Computed surface energy, density of states near the Fermi level, work function and mean nearest-neighbour distance across films with (001) faces that contain molybdenum

The table lists the surface energy, density of states near the Fermi level, work function and mean nearest-neighbour distance of 11 films with (001) faces that contain molybdenum, calculated with r2SCAN in VASP.

| crystal | crystal structure | film | surface energy (J/m²) | DOS within 0.2 eV of the Fermi level (states/eV per atom) | work function (eV) | mean nearest-neighbour distance (Å) |
|---|---|---|---|---|---|---|
| Ta2Mo5(001) | I4/mmm | 11.1 Å | 4.01 | 1.4 | 3.9 | 2.71 |
| Mo(001) | bcc | 6.3 Å | 3.44 | 1.3 | 3.8 | 2.60 |
| NiRuMo(001) | C2/m | 6.0 Å | 3.10 | 1.1 | 4.9 | 2.40 |
| IrMo(001) | Pmma | 4.8 Å | 2.59 | 1.1 | 5.2 | 2.65 |
| W3Mo2(001) | C2/m | 5.0 Å | 3.57 | 0.8 | 3.8 | 2.60 |
| Pt2Mo(001) | Immm | 16.5 Å | 2.46 | 0.8 | 5.5 | 2.71 |
| MoB(001) | Cmcm | 7.7 Å | 3.58 | 0.6 | 4.2 | 2.04 |
| AlMoB(001) | Cmcm | 4.6 Å | 2.90 | 0.6 | 4.3 | 2.14 |
| Ba2MoO4(001) | I4/mmm | 6.7 Å | 0.51 | 0.5 | 1.5 | 2.25 |
| HfMo2Si6(001) | C222 | 6.5 Å | 2.15 | 0.5 | 4.1 | 2.52 |
| MoO2(001) | P4_2/mnm | 5.4 Å | 1.32 | 0.3 | 4.4 | 1.90 |

In most cases, a larger mean nearest-neighbour distance goes with a higher density of states near the Fermi level. The tendency does not hold for Pt2Mo(001) and Mo(001). The mean nearest-neighbour distance of Pt2Mo(001) is larger, 2.71 Å against 2.60 Å, but its density of states near the Fermi level, 0.8 states/eV per atom, is lower than that of Mo(001), 1.3 states/eV per atom.